Crystals that contain arsenic compared by minimum direct gaps

Below are minimum direct gaps of 6 crystals that contain arsenic. None of the values is measured. They were computed in Quantum ESPRESSO 7.5 with PBEsol. Before these calculations, each structure was relaxed with PBE. Unlike the other columns, the mean atomic mass is taken from the formula.

| crystal | structure | mean atomic mass (u) | minimum direct gap (eV) |
|---|---|---|---|
| Ga4As3P | R3m | 66.8 | 0.352 |
| CaMgAsI | Pmm2 | 66.6 | 1.268 |
| AlInAsP | Pmm2 | 61.9 | 0.787 |
| Al3Ga2As5 | I-4m2 | 59.5 | 0.907 |
| TaNb2AsO10 | Pm | 43.0 | 2.002 |
| Al5As2P3 | I-4m2 | 37.8 | 1.454 |

The minimum direct gap and the mean atomic mass tend to move in opposite directions. Crystals with a larger minimum direct gap mostly have a lower mean atomic mass. CaMgAsI and AlInAsP form an exception. CaMgAsI has a larger minimum direct gap (1.268 eV against 0.787 eV). Its mean atomic mass is higher all the same (66.6 u against 61.9 u).

No crystal here exceeds TaNb2AsO10 in minimum direct gap, at 2.002 eV. None falls below Ga4As3P, at 0.352 eV. The 3 crystals that contain phosphorus have a mean minimum direct gap of 0.864 eV. The others average 1.392 eV.